The calculations used PET-OMat-S as implemented in UPET. They were carried out for 7 crystals of space group Fdd2 that contain germanium. The table gives the resulting lattice parameter c and formation energy.

```
crystal   c (Å)  formation energy (eV/atom)
Ca2Pd2Ge  5.577                      -0.787
ZrSiGe    8.877                      -0.547
TiSiGe    8.473                      -0.463
TaSiGe    8.612                      -0.317
GeSe2     8.588                      -0.268
MoSiGe    8.368                      -0.201
WSiGe     8.203                       0.020
```

Sorted by lattice parameter c, the table starts with Ca2Pd2Ge at 5.577 Å. It ends with ZrSiGe at 8.877 Å. Sorting the crystals by lattice parameter c does not put them in any clear order of formation energy.